# Table of minimum optical phonon frequency and elastic constant C12 for crystals of four elements

The table lists minimum optical phonon frequency and elastic constant C12 for 12 crystals of four elements, all calculated with PET-OMAD-S in UPET 0.3.1.

```
crystal,min. optical phonon at Γ (cm⁻¹),C12 (GPa)
BaSrIN (R3m),54.8,25
ZrNbCN (P3m1),177.3,159
YSc2In2N5 (R3m),82.3,111
Hf2Ta2CN3 (P-6m2),82.9,149
HfTiWN3 (P3m1),101.9,190
GaIn4SbAs4 (R3m),29.7,35
TiVCN (P4/mmm),228.8,201
GaIn4As4N (I-4m2),38.7,31
SrZnPdSi2 (I-4m2),92.4,40
TaNbSi2C4 (P3m1),63.3,111
ZrTa2MoC2 (P3m1),43.4,111
VInHg2As4 (I-4),26.5,59
```

There is a general tendency for a higher elastic constant C12 to come with a higher minimum optical phonon frequency. Compared with BaSrIN, VInHg2As4 has a higher elastic constant C12, 59 GPa against 25 GPa, and nevertheless a lower minimum optical phonon frequency, 26.5 cm⁻¹ against 54.8 cm⁻¹. TiVCN has the highest elastic constant C12 of the set, 201 GPa, while the lowest elastic constant C12 is that of BaSrIN, 25 GPa.